Films with (11-20) faces that contain antimony: calculated band gap and electron affinity

Using VASP with PBEsol, I obtained band gap and electron affinity for 8 films with (11-20) faces that contain antimony. These are listed in the table.

| crystal | crystal structure | film | band gap (eV) | electron affinity (eV) |
|---|---|---|---|---|
| Al4SbAsP2(11-20) | R3m | 4.0 Å | 1.889 | 3.8 |
| Na2BiSbS4(11-20) | – | 8 Å, Sb at the surface | 1.696 | 3.1 |
| In5SbAs4(11-20) | R3m | 4.4 Å | 1.389 | 3.7 |
| In5Sb2As3(11-20) | R3m | 4.4 Å | 1.299 | 3.7 |
| Al3In2Sb5(11-20) | R3m | 4.5 Å | 1.265 | 3.8 |
| Al2Ga3Sb5(11-20) | R3m | 4.3 Å | 1.113 | 3.8 |
| GaInSb2(11-20) | – | 9 Å, Sb at the surface | 0.905 | 3.9 |
| In5SbAs3P(11-20) | R3m | 8.7 Å | 0.865 | 4.0 |

I find the largest electron affinity for In5SbAs3P(11-20) (4.0 eV) and the smallest for Na2BiSbS4(11-20) (3.1 eV). On the whole, a larger electron affinity goes with a smaller band gap in this table.

This does not hold for Al4SbAsP2(11-20) and In5Sb2As3(11-20). Although Al4SbAsP2(11-20) has the larger electron affinity (3.8 eV against 3.7 eV), its band gap of 1.889 eV is larger than that of In5Sb2As3(11-20), 1.299 eV. Averaged over the 5 crystals that contain indium, the electron affinity is 3.8 eV, against 3.6 eV for the remaining ones.